## Results for crystals that contain gallium: mean nearest-neighbour distance, Debye temperature and longitudinal speed of sound

For 8 crystals that contain gallium, the mean nearest-neighbour distance, Debye temperature and longitudinal speed of sound were calculated with MACE-MPA-0 using MACE and are given below.

```
crystal     structure  mean nearest-neighbour distance (Å)  elastic Debye temperature (K)  longitudinal speed of sound (km/s)
Ga3In2N5         R-3m                                 2.19                         526.22                                 6.4
GdAl2GaO6          Cm                                 1.88                         465.87                                 6.4
V12GaSi3         Fm-3                                 2.38                         474.94                                 6.3
GaB3SbP3          R3m                                 2.08                         417.09                                 6.2
AlGa2As2P        P3m1                                 2.43                         353.71                                 5.5
Sr2GaAgO4      P4/mmm                                 2.16                         328.28                                 4.9
Al5Ga3Au4       P-43m                                 2.63                         242.06                                 4.0
AlGaIn2Sb4       Pmm2                                 2.74                         208.49                                 3.8
```

AlGaIn2Sb4 has the largest mean nearest-neighbour distance in the table at 2.74 Å, while GdAl2GaO6 has the smallest at 1.88 Å. A larger mean nearest-neighbour distance mostly goes with a lower longitudinal speed of sound. Compared with GaB3SbP3, Ga3In2N5 has a larger mean nearest-neighbour distance, 2.19 Å against 2.08 Å, and nevertheless a higher longitudinal speed of sound, 6.4 km/s against 6.2 km/s. Likewise, V12GaSi3 combines a larger mean nearest-neighbour distance than Sr2GaAgO4 (2.38 Å vs. 2.16 Å) with a higher longitudinal speed of sound (6.3 km/s vs. 4.9 km/s). A nearly equal mean nearest-neighbour distance does not imply a similar longitudinal speed of sound: Ga3In2N5 and Sr2GaAgO4 show 2.19 Å and 2.16 Å, but 6.4 km/s and 4.9 km/s. Some of the crystals considered here are hypothetical, and calculations of this type cannot show whether they can be prepared.